**Table of density of states near the Fermi level and work function for sheets that contain selenium**

Using GPAW and MS2, we calculated the density of states near the Fermi level and work function of 8 sheets that contain selenium, and the table that follows lists them for each crystal. All calculations start from structures that were relaxed with PBE+D3(BJ) in a previous step.

\begin{tabular}{lrrr}
\hline
crystal & form & DOS within 0.2 eV of the Fermi level (states/eV per atom) & work function (eV) \\
\hline
VSn2Se4S2 & single layer & 0.19 & 5.8 \\
HfTeSe & 2 layers & 0.20 & 5.0 \\
TiSeS & 3 layers & 0.18 & 5.5 \\
TiSnSe2S2 & 2 layers & 0.18 & 6.0 \\
TaSe2 & turned 180°, Se over Ta & 0.79 & 5.6 \\
NbSe2 & single layer & 0.86 & 5.6 \\
Hf3TaSe5S3 & single layer & 0.29 & 5.2 \\
TiSe2 & turned 180°, Se over Ti & 0.25 & 5.4 \\
\hline
\end{tabular}

For this set of crystals, the work function neither rises nor falls in any recognisable way with the density of states near the Fermi level.